# Point defects in crystals that contain tin: distance to the site's neighbours and change in volume per atom

For 19 point defects in crystals that contain tin, the distance to the site's neighbours and change in volume per atom listed here were obtained from calculations with MACE-MPA-0, carried out in MACE 0.3.16.

| crystal | crystal structure | defect | mean distance to neighbours (Å) | change in volume (%) |
|---|---|---|---|---|
| Si6GeSn2C7 | P3m1 | 16.7% V | 1.99 | -2.13 |
| Si2SnC3 | Cm | Al-doped, cell of 24 atoms | 2.04 | 1.17 |
| Si2GeSnC2 | P3m1 | 25% As | 2.08 | -2.60 |
| SnC | P6_3mc | 16.7% Ga | 2.11 | -3.63 |
| SiGeSn | P-3m1 | 25% P | 2.45 | -0.24 |
| Si5Ge6Sn | P-4m2 | 10% Al | 2.49 | 1.07 |
| PtSn3P2 | P1 | 8.33% Ge | 2.62 | 0.65 |
| Si2Sn | P3m1 | 12.5% Al | 2.63 | 1.25 |
| Ni3Cu3Sn2 | P-6m2 | 11.1% Co | 2.66 | -0.84 |
| SiGe4Sn3 | P-43m | Sb-doped, cell of 32 atoms | 2.67 | 0.27 |
| SiGe2Sn | Pm | 16.7% Sb | 2.79 | 3.91 |
| Nb3Sn | Pm-3n | 25% As | 2.89 | -2.52 |
| Ti5Sn3 | P6_3/mcm | Sb-doped, cell of 32 atoms | 2.93 | -0.22 |
| LiAg2Sn | Heusler | 6.25% Cd | 2.94 | 0.97 |
| BaSn5 | P6/mmm | 6.67% Ge | 2.97 | -1.29 |
| Ti3Sn | P6_3/mmc | Pb-doped, cell of 24 atoms | 2.98 | 0.61 |
| ThCoSn | P-62m | In-doped, cell of 27 atoms | 3.10 | 0.01 |
| ScSn3 | P6_3/mmc | 25% Lu | 3.30 | 0.63 |
| SnPbTe2 | R-3m | 14.3% Tl | 3.34 | 0.55 |

Within this set of crystals, the change in volume per atom shows no evident dependence on the distance to the site's neighbours. A similar distance to the site's neighbours, 2.89 Å for Nb3Sn with 25% As and 2.94 Å for LiAg2Sn with 6.25% Cd, is accompanied here by a distinct difference in change in volume per atom, -2.52 % as compared with 0.97 %. The values of change in volume per atom lie between -3.63 %, found for SnC with 16.7% Ga, and 3.91 %, found for SiGe2Sn with 16.7% Sb.